I calculated the formation energy and mean nearest-neighbour distance for 11 crystals that contain oxygen with MACE-MPA-0, using MACE, and put the results in the table below.

```json
[
  {"crystal": "Sr2ZrPbO6", "structure": "P4/mmm", "formation energy (eV/atom)": -2.5551, "mean nearest-neighbour distance (Å)": 2.277},
  {"crystal": "BaSnO3", "structure": "R32", "formation energy (eV/atom)": -2.1101, "mean nearest-neighbour distance (Å)": 2.222},
  {"crystal": "Ta3SnO6", "structure": "P6_3/mcm", "formation energy (eV/atom)": -2.2353, "mean nearest-neighbour distance (Å)": 2.162},
  {"crystal": "CaHfTiSnO6", "structure": "F-43m", "formation energy (eV/atom)": -2.8897, "mean nearest-neighbour distance (Å)": 2.147},
  {"crystal": "Mg2CdSnO4", "structure": "P4mm", "formation energy (eV/atom)": -1.7624, "mean nearest-neighbour distance (Å)": 2.084},
  {"crystal": "HfO2", "structure": "P4_2/nmc", "formation energy (eV/atom)": -3.6869, "mean nearest-neighbour distance (Å)": 2.062},
  {"crystal": "SrTi2PbO6", "structure": "P4mm", "formation energy (eV/atom)": -2.8787, "mean nearest-neighbour distance (Å)": 2.043},
  {"crystal": "LaTi2BiO6", "structure": "Pmm2", "formation energy (eV/atom)": -2.8241, "mean nearest-neighbour distance (Å)": 1.988},
  {"crystal": "ZrSi3O8", "structure": "P2/m", "formation energy (eV/atom)": -2.8321, "mean nearest-neighbour distance (Å)": 1.827},
  {"crystal": "Si2SnO6", "structure": "C2/c", "formation energy (eV/atom)": -2.5331, "mean nearest-neighbour distance (Å)": 1.676},
  {"crystal": "InHO2", "structure": "Pmn2_1", "formation energy (eV/atom)": -1.5604, "mean nearest-neighbour distance (Å)": 1.448}
]
```

I don't see any clear relation between the formation energy and the mean nearest-neighbour distance in this table. Sr2ZrPbO6 and Si2SnO6 have nearly the same formation energy (−2.5551 eV/atom and −2.5331 eV/atom), but clearly different values of mean nearest-neighbour distance: 2.277 Å and 1.676 Å.